**Point defects in crystals that contain tellurium: change in volume per atom and distance to the site's neighbours**

All the values in the table below come from calculations, not measurements: PBEsol in the unnamed plane-wave code was used to work out the change in volume per atom and distance to the site's neighbours of 15 point defects in crystals that contain tellurium.

```
crystal       crystal structure                      defect  change in volume (%)  mean distance to neighbours (Å)
CdTe                zinc blende  Sr-doped, cell of 32 atoms                   2.5                           3.1317
Sn3Pb3Te4Se2               C2/m                    11.1% In                  -0.2                           3.0951
In2CdTe4                    I-4  Sb-doped, cell of 35 atoms                   0.5                           2.9781
GeSn4Te4Se                   Cm                    8.33% Li                  -2.2                           2.9747
Pb7Te2S5                   C2/m  Li-doped, cell of 28 atoms                  -2.2                           2.9335
ZnCu2GeTe4                  I-4  In-doped, cell of 32 atoms                   2.3                           2.7950
PbTe                  rock salt                     3.7% Re                  -1.6                           2.7452
MgHg3Te4                  I-42m  Ga-doped, cell of 32 atoms                  -0.1                           2.6936
PtTeSe                       Cm  Sb-doped, cell of 27 atoms                   0.0                           2.6654
InCdSbTe                    R3m  As-doped, cell of 28 atoms                  -1.4                           2.6456
Cu2HgSiTe4                I-42m  Zn-doped, cell of 32 atoms                   1.5                           2.6433
TlCu2Te2                 I4/mmm                      25% Ni                  -2.3                           2.6266
ZnCu2SiTe4                I-42m  Fe-doped, cell of 32 atoms                  -0.5                           2.5184
CdCu2SiTe4                I-42m  As-doped, cell of 32 atoms                  -1.5                           2.4063
Al2TeC                      R3m  Ga-doped, cell of 64 atoms                   0.0                           1.9560
```

Sorting the table by distance to the site's neighbours does not put the change in volume per atom into any recognisable order. The largest distance to the site's neighbours in this table is that of Sr-doped CdTe, 3.1317 Å, while the smallest is that of Ga-doped Al2TeC, 1.9560 Å. Although Sb-doped In2CdTe4 and GeSn4Te4Se with 8.33% Li are almost level in distance to the site's neighbours (2.9781 Å against 2.9747 Å), the change in volume per atom of Sb-doped In2CdTe4 is 0.5 % and that of GeSn4Te4Se with 8.33% Li is -2.2 %.